The table below listed the minimum direct gap and effective electron mass of 8 crystals of space group P3m1, all calculated with PBE+rVV10L in VASP. The structures used here had first been relaxed with a different method, PBE+D3(BJ).

| crystal | minimum direct gap (eV) | electron mass (mₑ) |
|---|---|---|
| GaIn3Se3S | 0.396 | 0.080 |
| Ga4TeSe3 | 0.446 | 0.082 |
| Ga3InSe4 | 0.495 | 0.084 |
| WMoTe2Se2 | 1.205 | 0.453 |
| Al4Se3S | 2.175 | 0.477 |
| TiSnS4 | 0.566 | 0.760 |
| LiAsO2 | 2.302 | 1.058 |
| LiPO2 | 2.211 | 1.197 |

As a rule, though not without exceptions, the crystals with the larger effective electron mass were also those with the larger minimum direct gap. This did not hold for TiSnS4 and WMoTe2Se2. Although the effective electron mass was larger for TiSnS4 (0.760 mₑ) than for WMoTe2Se2 (0.453 mₑ), the minimum direct gap of TiSnS4 (0.566 eV) was smaller than that of WMoTe2Se2 (1.205 eV). The 5 crystals that contain selenium had a mean effective electron mass of 0.235 mₑ, against 1.005 mₑ for the rest. At one end of the range stood LiPO2, with an effective electron mass of 1.197 mₑ, the largest effective electron mass in the table. At the other end stood GaIn3Se3S, with 0.080 mₑ.